Here I report calculated lattice parameter a, density of states near the Fermi level and elastic constant C11 for 7 crystals of space group Pm-3m. All values come from HSE06 calculations carried out in the unnamed plane-wave code.

| crystal | a (Å) | DOS within 0.2 eV of the Fermi level (states/eV per atom) | C11 (GPa) |
|---|---|---|---|
| ZrV3C4 | 4.2751 | 0.4 | 611.8 |
| HfTi3CN3 | 4.3245 | 0.3 | 583.2 |
| Y3GaO | 4.6847 | 0.5 | 161.3 |
| Lu3MgO | 4.7224 | 0.4 | 133.5 |
| Y3CuN | 4.7475 | 1.2 | 68.2 |
| Y3CdN | 4.8244 | 0.3 | 169.4 |
| Y3MgN | 4.8802 | 0.9 | 120.9 |

At the upper end of the lattice parameter a values lies Y3MgN with 4.8802 Å. At the lower end lies ZrV3C4 with 4.2751 Å. Across the table, the lattice parameter a and the elastic constant C11 broadly move in opposite directions. An exception is found for Y3CdN and Lu3MgO: the lattice parameter a of Y3CdN is larger (4.8244 Å against 4.7224 Å), yet its elastic constant C11 is higher (169.4 GPa against 133.5 GPa).